### Calculated maximum zone-centre phonon frequency without LO shift, density and formation energy of crystals that contain lutetium

We calculate the maximum zone-centre phonon frequency without LO shift, density and formation energy of 8 crystals that contain lutetium with HSE06, using the unnamed code, and collect the results in the table below.

| crystal | max. phonon at Γ, no LO shift (cm⁻¹) | density (g/cm³) | formation energy (eV/atom) |
|---|---|---|---|
| LuScTa2O8 (I-4m2) | 974.7 | 7.2 | -3.160 |
| LuScV2O8 (I-4m2) | 964.5 | 5.1 | -3.057 |
| LuScNb2O8 (I-4m2) | 954.0 | 5.5 | -3.095 |
| LuScAs2O8 (I-4m2) | 931.5 | 5.7 | -2.413 |
| LuWO4 (Cmmm) | 829.4 | 9.3 | -2.603 |
| LuTaN2 (P6_3/mmc) | 695.8 | 13.8 | -1.612 |
| LuSiO (R-3m) | 475.3 | 7.4 | -2.234 |
| Lu3MgO (Pm-3m) | 349.3 | 8.9 | -1.137 |

Crystals with a higher maximum zone-centre phonon frequency without LO shift tend to have a lower density, although the trend is not strict. LuScTa2O8 departs from this trend: its maximum zone-centre phonon frequency without LO shift is higher than that of LuScNb2O8 (974.7 cm⁻¹ against 954.0 cm⁻¹), yet its density is higher (7.2 g/cm³ against 5.5 g/cm³). LuWO4 and LuSiO form a further counterexample. Although LuWO4 has the higher maximum zone-centre phonon frequency without LO shift (829.4 cm⁻¹ versus 475.3 cm⁻¹), it has a higher density, with 9.3 g/cm³ against 7.4 g/cm³ for LuSiO. LuTaN2 has the highest density in the table (13.8 g/cm³), and LuScV2O8 has the lowest density (5.1 g/cm³).